### Table of lattice parameter a and formation energy for crystals of space group Fm-3m that contain sulfur

We calculated the lattice parameter a and formation energy of 17 crystals of space group Fm-3m that contain sulfur with PBE. The calculations were run in VASP. The results are in the table. We did not calculate the mean atomic mass. It comes directly from the formula of each crystal.

| crystal | a (Å) | mean atomic mass (u) | formation energy (eV/atom) |
|---|---|---|---|
| NaPb2S6I | 10.05 | 75.7 | 0.2912 |
| Zn3WS6 | 9.50 | 57.2 | 0.2704 |
| Cd3WS6 | 9.86 | 71.3 | 0.1626 |
| CrMoS6 | 9.18 | 42.5 | 0.1197 |
| WPb3S6 | 10.18 | 99.8 | -0.0749 |
| MnNi6S8 | 9.49 | 44.2 | -0.2865 |
| TaFePb2S6 | 9.56 | 84.4 | -0.3400 |
| Ca2SbPS6 | 9.63 | 42.5 | -0.5482 |
| Cs2TaBiS6 | 10.48 | 84.8 | -0.6323 |
| Mg2ScTaS6 | 9.72 | 46.7 | -0.6931 |
| ScTaPb2S6 | 9.81 | 83.3 | -0.7841 |
| Sr2CuWS6 | 9.55 | 61.5 | -0.8209 |
| Sr2NiWS6 | 9.43 | 61.0 | -0.8443 |
| Cs2TaNbS6 | 9.87 | 73.2 | -0.9506 |
| Sr2MgReS6 | 9.63 | 57.8 | -0.9639 |
| Rb2TaNbS6 | 9.79 | 63.7 | -0.9699 |
| K2TaNbS6 | 9.74 | 54.4 | -0.9708 |

- Cs2TaBiS6 has the largest lattice parameter a in the table, at 10.48 Å. CrMoS6 has the smallest lattice parameter a, at 9.18 Å.
- Crystals with a higher mean atomic mass mostly have a larger lattice parameter a as well. This is a trend, not a strict rule.
- Sr2NiWS6 does not fit the trend when compared with Ca2SbPS6. It has the higher mean atomic mass of the two (61.0 u and 42.5 u). However, its lattice parameter a is smaller (9.43 Å and 9.63 Å).
- We can follow one element down its group: K2TaNbS6 9.74 Å, Rb2TaNbS6 9.79 Å, Cs2TaNbS6 9.87 Å. The lattice parameter a grows from each crystal to the next.